This section reports shear modulus, volume per atom, elastic constant C13 and formation energy of 12 crystals of space group P6_3/mmc, computed with PBE in the unnamed code. Volumes from PBE tend to be slightly larger than measured ones, so the densities are slightly too low.

```json
[
  {"crystal": "TiMoN2", "shear modulus (GPa)": 207, "volume per atom (Å³)": 9.9, "C13 (GPa)": 153.46, "formation energy (eV/atom)": -0.9271},
  {"crystal": "ScGa3C3", "shear modulus (GPa)": 118, "volume per atom (Å³)": 12.3, "C13 (GPa)": 57.48, "formation energy (eV/atom)": 0.0641},
  {"crystal": "GaInO3", "shear modulus (GPa)": 73, "volume per atom (Å³)": 12.0, "C13 (GPa)": 118.89, "formation energy (eV/atom)": -1.6877},
  {"crystal": "ScIn3C3", "shear modulus (GPa)": 67, "volume per atom (Å³)": 15.8, "C13 (GPa)": 51.53, "formation energy (eV/atom)": 0.5328},
  {"crystal": "Sr3BAsO3", "shear modulus (GPa)": 36, "volume per atom (Å³)": 20.0, "C13 (GPa)": 26.40, "formation energy (eV/atom)": -2.3579},
  {"crystal": "ScTl3C3", "shear modulus (GPa)": 36, "volume per atom (Å³)": 17.6, "C13 (GPa)": 38.15, "formation energy (eV/atom)": 1.0436},
  {"crystal": "KBa3Ru2O9", "shear modulus (GPa)": 28, "volume per atom (Å³)": 17.0, "C13 (GPa)": 24.48, "formation energy (eV/atom)": -1.8288},
  {"crystal": "GaInS3", "shear modulus (GPa)": 26, "volume per atom (Å³)": 21.8, "C13 (GPa)": 41.20, "formation energy (eV/atom)": -0.4796},
  {"crystal": "GaInSe3", "shear modulus (GPa)": 16, "volume per atom (Å³)": 25.9, "C13 (GPa)": 29.86, "formation energy (eV/atom)": -0.3764},
  {"crystal": "CuInS2", "shear modulus (GPa)": 14, "volume per atom (Å³)": 23.6, "C13 (GPa)": 44.53, "formation energy (eV/atom)": -0.3922},
  {"crystal": "InCuSe2", "shear modulus (GPa)": 10, "volume per atom (Å³)": 27.6, "C13 (GPa)": 35.45, "formation energy (eV/atom)": -0.2769},
  {"crystal": "RbNiCl3", "shear modulus (GPa)": 4, "volume per atom (Å³)": 26.2, "C13 (GPa)": 6.54, "formation energy (eV/atom)": -1.2299}
]
```

A higher elastic constant C13 mostly goes with a higher shear modulus in this set. A counterexample is CuInS2 against Sr3BAsO3: its elastic constant C13 is higher (44.53 GPa against 26.40 GPa), but its shear modulus of 14 GPa is lower than the 36 GPa of Sr3BAsO3. The same inconsistency appears for InCuSe2 relative to KBa3Ru2O9. InCuSe2 has the higher elastic constant C13 (35.45 GPa vs. 24.48 GPa), whereas its shear modulus is lower (10 GPa vs. 28 GPa). Of the crystals listed, TiMoN2 has the highest elastic constant C13, at 153.46 GPa, and RbNiCl3 the lowest, at 6.54 GPa. For the series GaInO3 118.89 GPa, GaInS3 41.20 GPa, GaInSe3 29.86 GPa, in which only one element changes down its group, each step lowers the elastic constant C13.